For 6 films with (110) faces, the surface energy, ionisation energy, electron affinity and minimum direct gap were calculated with PBE+D3, using SIESTA, and are given below.

```
crystal,crystal structure,film,surface energy (J/m²),ionisation energy (eV),electron affinity (eV),minimum direct gap (eV)
CdS(110),zinc blende,12.4 Å,0.62,5.900,4.22,1.7
CdO(110),zinc blende,5.4 Å,1.06,5.490,4.58,0.9
InSb(110),zinc blende,11.7 Å,0.54,4.392,3.79,0.6
AlN(110),zinc blende,7.7 Å,2.76,5.529,3.16,2.6
H4BrN(110),P-43m,5.6 Å,0.30,5.639,1.49,4.1
ZnSe(110),zinc blende,11.9 Å,0.59,5.845,3.98,1.9
```

The minimum direct gap ranged from 0.6 eV for InSb(110) to 4.1 eV for H4BrN(110). Crystals with a larger electron affinity mostly had a smaller minimum direct gap. The tendency did not hold for CdS(110) and InSb(110). CdS(110) had an electron affinity of 4.22 eV and a minimum direct gap of 1.7 eV, while InSb(110) had 3.79 eV and 0.6 eV, so the larger electron affinity came with the larger minimum direct gap.